**Data on films that contain mercury: band gap, ionisation energy and electron affinity**

Calculated with WC in GPAW 26.7.0, the band gap, ionisation energy and electron affinity of 9 films that contain mercury are set out below. The geometries were taken from an earlier relaxation with PBEsol.

```
crystal,crystal structure,film,band gap (eV),ionisation energy (eV),electron affinity (eV)
Ga10Hg5Te4Se6(010),–,"9 Å, Te at the surface",0.512,4.72,4.21
Hg2TeSe(110),–,"9 Å, Te at the surface",0.479,4.80,4.32
Ga2HgSe2(010),–,"9 Å, Se at the surface",0.813,4.98,4.17
HgCdTe2(11-20),R3m,6.9 Å,1.112,5.02,3.91
HgSe(110),–,"9 Å, Se at the surface",0.563,5.29,4.73
Mg2ZnHg2Te5(010),Cm,4.5 Å,2.087,5.41,3.33
Hg2SeS(11-20),P3m1,8.5 Å,0.881,5.57,4.69
MgCd2HgSe4(010),Cm,10.7 Å,1.261,5.71,4.45
Mg3HgTe2S2(11-20),P3m1,4.3 Å,2.754,5.93,3.17
```

The values of band gap span the interval between Hg2TeSe(110), with 0.479 eV, and Mg3HgTe2S2(11-20), with 2.754 eV. The ionisation energies and band gaps broadly rise together: crystals with a higher ionisation energy mostly show a larger band gap.

Hg2TeSe(110) is an exception: its ionisation energy is higher than that of Ga10Hg5Te4Se6(010) (4.80 eV against 4.72 eV), yet its band gap is smaller (0.479 eV against 0.512 eV). Averaged over the 3 crystals that contain magnesium, the band gap is 2.034 eV. For the others the mean is 0.727 eV.